# Crystals that contain terbium: calculated band gap on the k-point mesh and net spin moment per atom outside the frozen 4f shells

For 11 crystals that contain terbium, the band gap on the k-point mesh and net spin moment per atom outside the frozen 4f shells listed here were calculated with r2SCAN, using VASP. All structures had first been relaxed with PBE+U. A gap below 0.1 eV counts as zero. The mean atomic mass in the table is not a result of the calculations but follows from the formula.

| crystal | structure | gap on the k-point mesh (eV) | net moment per atom, without frozen 4f (μB) | mean atomic mass (u) |
|---|---|---|---|---|
| TbFe3B4O12 | C2 | 1.6 | 0.25 | 28 |
| TbCo4Ni3O12 | Im-3 | 0.0 | 0.54 | 38 |
| Ca3TbNiO6 | R-3c | 0.0 | 0.09 | 39 |
| CaTb3Mn4O12 | Pm | 0.0 | 0.75 | 46 |
| TbFe2SnO6 | Amm2 | 0.0 | 0.00 | 49 |
| Tb2AlFeO6 | P2_1/c | 1.9 | 0.00 | 50 |
| BaTbMn2O6 | Cmmm | 0.0 | 0.70 | 50 |
| NdTbCo2O6 | Pmc2_1 | 0.0 | 0.40 | 52 |
| TbCrO3 | Pnma | 2.4 | 0.00 | 52 |
| Tb2VFeO6 | P2_1/c | 0.2 | 0.30 | 52 |
| Cs3TbV2O8 | P2_1/m | 3.5 | 0.00 | 56 |

Broadly, the band gap on the k-point mesh and the net spin moment per atom outside the frozen 4f shells move in opposite directions, with some exceptions. An exception appears with TbFe3B4O12 and TbFe2SnO6. Although TbFe3B4O12 has the larger band gap on the k-point mesh (1.6 eV against 0.0 eV), its net spin moment per atom outside the frozen 4f shells of 0.25 μB is larger than the 0.00 μB of TbFe2SnO6.